# Computed maximum gap near the Fermi level and change in volume per atom for a set of point defects in crystals that contain molybdenum

Listed in this table are 7 point defects in crystals that contain molybdenum, together with their maximum gap near the Fermi level and change in volume per atom. All values were calculated with HSE06 using the unnamed code.

| crystal | crystal structure | defect | max. gap near the Fermi level (eV) | change in volume (%) |
|---|---|---|---|---|
| Mo3Te4 | R-3 | Cr-doped, cell of 28 atoms | 0.696 | -0.9 |
| Mo3Se4 | R-3 | Te-doped, cell of 28 atoms | 1.431 | 0.5 |
| NiMoO4 | P2/c | F-doped, cell of 24 atoms | 1.764 | 1.3 |
| Sr3MoO6 | P2_1/c | Se-doped, cell of 40 atoms | 3.014 | 4.1 |
| MgMoO4 | C2/m | Se-doped, cell of 48 atoms | 4.189 | 5.5 |
| MoBi6O12 | R-3 | 4.17% S | 3.018 | 9.7 |
| CaMoO4 | I4_1/a | Se-doped, cell of 24 atoms | 3.168 | 10.8 |

The largest change in volume per atom in the table belongs to Se-doped CaMoO4 (10.8 %). The smallest is that of Cr-doped Mo3Te4 (-0.9 %). The maximum gap near the Fermi level generally increases with the change in volume per atom. Where the change in volume per atom is larger, the maximum gap near the Fermi level is for the most part larger too. Compare MoBi6O12 with 4.17% S and Se-doped MgMoO4: the change in volume per atom is larger for MoBi6O12 with 4.17% S (9.7 % against 5.5 %), whereas the maximum gap near the Fermi level of MoBi6O12 with 4.17% S is smaller (3.018 eV against 4.189 eV). This does not follow the tendency.